Below you'll find band gaps for 6 crystals of space group Pna2_1. These are calculated values (PBEsol, run in GPAW). Before these calculations, the structures had been relaxed with PBE, which is another method. The mean atomic mass doesn't come out of the calculations at all. It is fixed by the formula.

```
crystal	band gap (eV)	mean atomic mass (u)
LiInSe2	1.560	70
ZnGeN2	1.660	42
ZnSiN2	3.156	30
ScAlN2	2.933	25
TiWC	0.000	81
RbAlO2	3.428	36
```

RbAlO2 has the largest band gap in the table (3.428 eV), and TiWC has the smallest band gap (0.000 eV). Going up in band gap, the mean atomic mass mostly goes down: a larger band gap tends to come with a lower mean atomic mass. A case that breaks the pattern is RbAlO2. Its band gap is larger than that of ScAlN2 (3.428 eV vs. 2.933 eV), and still its mean atomic mass is higher, 36 u against 25 u for ScAlN2.

Band gaps from PBEsol usually fall short of the measured values.